This entry records ionisation energy, surface energy and minimum direct gap of 15 films with (100) faces. The values were calculated with r2SCAN, using VASP.

```
crystal,crystal structure,film,ionisation energy (eV),surface energy (J/m²),minimum direct gap (eV)
Sn3TeSe2(100),Immm,4.4 Å,4.6,0.137,1.06
AlIn2As3(100),I-4m2,6.3 Å,5.2,0.702,1.08
ZnCdTe2(100),Pmn2_1,6.8 Å,5.7,0.255,2.39
KHF2(100),I4/mcm,5.6 Å,8.9,0.275,7.92
NaBF4(100),Cmcm,6.8 Å,9.9,0.158,9.03
GaInAs2(100),Pmn2_1,16.5 Å,5.1,0.502,1.03
MgCdHg3S5(100),Imm2,8.3 Å,6.0,0.345,1.44
Sr2TaGaO6(100),I4/m,11.1 Å,6.1,1.444,3.78
InCl(100),Cmcm,4.3 Å,5.8,0.120,2.90
In5Sb2As3(100),I-4m2,8.9 Å,4.8,0.492,0.88
Cd5Se2S3(100),I-4m2,8.4 Å,6.1,0.405,1.88
K5Br2Cl3(100),C2/m,13.3 Å,6.6,0.357,4.50
AlGa4Sb5(100),Imm2,6.5 Å,4.9,0.615,0.47
K2S3(100),Cmc2_1,10.8 Å,4.9,0.298,1.75
Cd2TeSe(100),P4/nmm,4.2 Å,5.0,0.304,0.97
```

In minimum direct gap, the table spanned 0.47 eV (AlGa4Sb5(100)) to 9.03 eV (NaBF4(100)). A tendency showed between minimum direct gap and ionisation energy: the two mostly rose together. Sn3TeSe2(100) and AlGa4Sb5(100) did not fit the tendency. Sn3TeSe2(100) had the larger minimum direct gap, 1.06 eV against 0.47 eV, and still the lower ionisation energy, 4.6 eV against 4.9 eV. A further case was recorded for K2S3(100) and GaInAs2(100). Of the two, K2S3(100) had the larger minimum direct gap, at 1.75 eV against 1.03 eV. Its ionisation energy, however, was lower: 4.9 eV for K2S3(100) against 5.1 eV for GaInAs2(100). Crystals that contain potassium, 3 in all, averaged 4.72 eV in minimum direct gap, against 2.24 eV for the remaining ones.